Calculated maximum atomic spin moment and density of crystals of space group P6_3/mmc

For 14 crystals of space group P6_3/mmc we calculated the maximum atomic spin moment and density with PBE, using VASP, and collected the results in the table below.

```
crystal     max. spin moment of an atom (μB)  density (g/cm³)
Ru2Si                                   0.42             9.49
NbMn2                                   0.59             8.54
InCoCu                                  1.27             8.92
FeSi                                    1.54             4.49
LaCrGe3                                 1.55             7.06
TiCrN2                                  1.82             5.74
CrSi                                    1.98             3.83
FeGe                                    2.05             6.02
PrAuPb                                  2.19            11.28
Fe3Se2S                                 2.72             6.44
MnAlNi                                  2.98             6.14
CrSb                                    3.16             5.61
Ba2Mn2Sb2O                              4.14             5.46
GdAgPb                                  6.85            10.23
```

GdAgPb has the largest maximum atomic spin moment in the table, at 6.85 μB. The smallest maximum atomic spin moment belongs to Ru2Si, at 0.42 μB. Sorting by maximum atomic spin moment does not put the crystals in any recognisable order of density. PBE usually gives volumes slightly larger than measured ones, and so densities that are slightly too low.